The following table gives calculated values of density of states near the Fermi level and Fermi velocity for 16 crystals of three elements. All values were obtained with SCAN in VASP 6.6.1. Relaxation of the crystal structures was carried out in advance with r2SCAN.

```
crystal           DOS within 0.2 eV of the Fermi level (states/eV per atom)  mean Fermi velocity (×10⁵ m/s)
NbTeS (R3m)                                                             1.1                             1.8
NiPtW2 (Pmm2)                                                           0.6                             3.9
SnTeS (R3m)                                                             0.6                             5.9
GaInSb2 (P4/mmm)                                                        0.5                             9.3
ZrVC2 (R3m)                                                             0.5                             2.9
W2SiC (R-3m)                                                            0.5                             5.3
InPd2Ge (C222)                                                          0.5                             5.9
AgPtW2 (Pmm2)                                                           0.4                             4.7
Ga2TeS (R-3m)                                                           0.4                             8.6
NbW2Mo (Pm)                                                             0.4                             7.9
TaWMo2 (P2/m)                                                           0.4                             7.8
MgGaCu2 (I-4m2)                                                         0.3                             9.0
CuAuBr2 (R-3m)                                                          0.3                             2.6
Cd2TeSe (R-3m)                                                          0.3                             4.2
InBSb2 (R3m)                                                            0.2                             4.4
ZnPbTe2 (R-3m)                                                          0.1                             5.7
```

The Fermi velocity is highest for GaInSb2, at 9.3 ×10⁵ m/s, and lowest for NbTeS, at 1.8 ×10⁵ m/s. Within this set of crystals, the density of states near the Fermi level does not appear to depend on the Fermi velocity in any systematic way.